**Crystals that contain lithium, with calculated band gap and maximum atomic spin moment**

Below are 6 crystals that contain lithium. For each, the table gives band gap and maximum atomic spin moment as calculated with PBEsol+U in VASP. Structures were relaxed with PBEsol before these calculations.

| crystal | structure | band gap (eV) | max. spin moment of an atom (μB) |
|---|---|---|---|
| Li2FeCl4 | Cmmm | 3.30 | 3.74 |
| LiCrO2 | C2/m | 2.88 | 2.90 |
| Li2CoCl4 | Cmmm | 2.55 | 2.70 |
| Li2Cu2TeO6 | C2/m | 2.46 | 0.70 |
| Li2FeP2S6 | P312 | 0.00 | 3.68 |
| LiMgFe4O8 | F-43m | 0.00 | 4.21 |

Crystals that contain iron number 3. On average their band gap is 1.10 eV. For the remaining crystals it is 2.63 eV. There is no clear link between band gap and maximum atomic spin moment here.